For 9 crystals of two elements I calculated Drude plasma energy, volume per atom, c-axis phonon-limited resistivity at 300 K and minimum optical phonon frequency with PBEsol. The runs were done in the unnamed plane-wave code, and the results are in the table.

```
crystal	Drude plasma energy (eV)	volume per atom (Å³)	c-axis phonon-limited resistivity at 300 K (μΩ cm)	min. optical phonon at Γ (cm⁻¹)
AuPt (R-3m)	6.908	15.941	3	68
NbAu3 (P4/mmm)	6.421	16.987	19	67
LiPd (WC type)	6.321	13.501	10	191
Nb2Mo3 (I4/mmm)	7.327	16.108	6	113
TiAg3 (P4/mmm)	5.379	16.507	23	86
TaSi2 (I4/mmm)	5.666	14.396	12	270
PtRu5 (P-6m2)	7.232	13.623	14	72
Cu2Rh (CdI2 type)	6.621	12.248	8	102
TiS (NiAs type)	3.367	14.268	32	256
```

Crystals with a higher c-axis phonon-limited resistivity at 300 K tend to have a lower Drude plasma energy, though not without exceptions. NbAu3 and TaSi2 do not fit the tendency. The c-axis phonon-limited resistivity at 300 K of NbAu3 is higher (19 μΩ cm against 12 μΩ cm), while its Drude plasma energy is higher (6.421 eV against 5.666 eV). The c-axis phonon-limited resistivity at 300 K of TiS is the highest in the set (32 μΩ cm), and that of AuPt is the lowest (3 μΩ cm).